### Computed change in volume per atom and distance to the site's neighbours for point defects in crystals that contain strontium

The table lists the change in volume per atom and distance to the site's neighbours of 8 point defects in crystals that contain strontium, calculated with PET-OMat-S in UPET 0.3.1.

```
crystal    crystal structure                      defect  change in volume (%)  mean distance to neighbours (Å)
SrCu2O3                 Cmmm                     5.56% N                  0.03                           1.8980
SrZnNF                P4/nmm                      25% La                 −0.89                           2.4343
SrAlGaS4              P4/nbm  Hg-doped, cell of 28 atoms                  0.01                           2.5392
SrSi2                 P4_132  Ba-doped, cell of 48 atoms                  0.64                           3.3517
BaSrTi2O6               Amm2                     16.7% P                 20.11                           2.5589
SrCuP               P6_3/mmc                      25% Ni                 −1.03                           2.3505
SrLiTiH6               F-43m  Ni-doped, cell of 36 atoms                 −4.07                           1.7693
SrClF                 P4/nmm   S-doped, cell of 24 atoms                  0.66                           3.3226
```

The change in volume per atom ranges from −4.07 % for Ni-doped SrLiTiH6 to 20.11 % for BaSrTi2O6 with 16.7% P. In general, the change in volume per atom is larger where the distance to the site's neighbours is larger, although the trend is not strict. SrZnNF with 25% La and SrCu2O3 with 5.56% N run against this tendency. The distance to the site's neighbours of SrZnNF with 25% La is larger (2.4343 Å against 1.8980 Å), yet its change in volume per atom is smaller (−0.89 % against 0.03 %). A close agreement in distance to the site's neighbours between Hg-doped SrAlGaS4 (2.5392 Å) and BaSrTi2O6 with 16.7% P (2.5589 Å) is not reflected in their change in volume per atom, which is 0.01 % for Hg-doped SrAlGaS4 and 20.11 % for BaSrTi2O6 with 16.7% P.